**Films that contain oxygen: band gap and ionisation energy**

The values of band gap and ionisation energy in the table come from PBEsol+D3(BJ) calculations in GPAW 26.7.0 on 8 films that contain oxygen. The crystal structures stem from an earlier LDA relaxation.

\begin{tabular}{lrrrr}
\hline
crystal & crystal structure & film & band gap (eV) & ionisation energy (eV) \\
\hline
BaSrCuBrO2(11-20) & R3m & 8.2 Å & 1.58 & 3.036 \\
MgZnO2(11-20) & R-3m & 8.9 Å & 1.21 & 4.773 \\
GaInO3(0001) & R-3 & 18.6 Å & 1.89 & 6.164 \\
Si5Se2O8(001) & – & 9 Å, Se at the surface & 2.30 & 6.494 \\
Mg2ZnO3(100) & P2\_1/m & 5.1 Å & 0.98 & 6.601 \\
Si4SeO7(110) & – & 12 Å, Se at the surface & 2.54 & 6.603 \\
Si4SO7(110) & – & 12 Å, S at the surface & 3.10 & 7.071 \\
SiO2(110) & – & 12 Å, O at the surface & 3.97 & 7.807 \\
\hline
\end{tabular}

The table places SiO2(110) at the top in band gap, with 3.97 eV, and Mg2ZnO3(100) at the bottom, with 0.98 eV. Where the ionisation energy is higher, the band gap is usually larger too.

An exception is Mg2ZnO3(100), whose ionisation energy of 6.601 eV is higher than that of BaSrCuBrO2(11-20) (3.036 eV), while its band gap, 0.98 eV, is smaller than that of BaSrCuBrO2(11-20), 1.58 eV. Despite a similar ionisation energy, 6.601 eV for Mg2ZnO3(100) and 6.603 eV for Si4SeO7(110), the two differ clearly in the band gap: 0.98 eV against 2.54 eV.